For each of 9 crystals that contain phosphorus, the table records the effective hole mass and minimum direct gap as calculated with PBEsol+D3(BJ) in Quantum ESPRESSO 7.5. The crystal structures had previously been relaxed with PBEsol.

| crystal | hole mass (mₑ) | minimum direct gap (eV) |
|---|---|---|
| Al2GaIn3P6 (P3m1) | 0.247 | 0.8 |
| Al4As3P (Cm) | 0.314 | 1.7 |
| Ga6As5P (P3m1) | 0.092 | 0.6 |
| CaZn2P2 (P-3m1) | 0.216 | 1.0 |
| CaBe2P2 (P-3m1) | 0.263 | 1.3 |
| AlBSbP (P3m1) | 0.274 | 1.1 |
| Al6As5P (P3m1) | 0.256 | 1.9 |
| CaCd2P2 (P-3m1) | 0.170 | 0.9 |
| AlGaInP3 (P3m1) | 0.234 | 1.1 |

No crystal in the table exceeds the effective hole mass of Al4As3P, which is 0.314 mₑ, and none falls below that of Ga6As5P, which is 0.092 mₑ. Crystals with a larger minimum direct gap tend to have a larger effective hole mass as well, although the relation is not strict. The tendency does not hold for CaZn2P2 and Al2GaIn3P6. With a minimum direct gap of 1.0 eV, CaZn2P2 exceeds Al2GaIn3P6 (0.8 eV), while its effective hole mass of 0.216 mₑ is smaller than the 0.247 mₑ of Al2GaIn3P6. Another exception concerns Al6As5P and AlBSbP. Of the two, Al6As5P has the larger minimum direct gap, 1.9 eV as opposed to 1.1 eV, whereas its effective hole mass is smaller: 0.256 mₑ for Al6As5P and 0.274 mₑ for AlBSbP. Averaged over the 5 crystals that contain aluminium, the effective hole mass is 0.265 mₑ. The remaining crystals average 0.185 mₑ.